## Summary of longitudinal speed of sound and volume per atom for crystals of space group P2_13

Calculated values of longitudinal speed of sound and volume per atom are given below for 6 crystals of space group P2_13. All were obtained with PBEsol in the unnamed plane-wave code.

```json
[
  {"crystal": "CoSi", "longitudinal speed of sound (km/s)": 7.75, "volume per atom (Å³)": 10.54},
  {"crystal": "RuSi", "longitudinal speed of sound (km/s)": 6.74, "volume per atom (Å³)": 12.89},
  {"crystal": "RhSi", "longitudinal speed of sound (km/s)": 6.62, "volume per atom (Å³)": 12.75},
  {"crystal": "PtSbAs", "longitudinal speed of sound (km/s)": 4.69, "volume per atom (Å³)": 20.09},
  {"crystal": "AuSnSb", "longitudinal speed of sound (km/s)": 3.39, "volume per atom (Å³)": 24.35},
  {"crystal": "OsPb", "longitudinal speed of sound (km/s)": 3.32, "volume per atom (Å³)": 18.72}
]
```

A higher longitudinal speed of sound mostly goes with a smaller volume per atom. An exception is seen for RuSi and RhSi: RuSi has the higher longitudinal speed of sound of the two (6.74 km/s against 6.62 km/s), yet its volume per atom is larger (12.89 Å³ against 12.75 Å³). A mean longitudinal speed of sound of 7.04 km/s is obtained for the 3 crystals that contain silicon, compared with 3.80 km/s for the rest. At the ends of the range of the longitudinal speed of sound stand CoSi (7.75 km/s) and OsPb (3.32 km/s).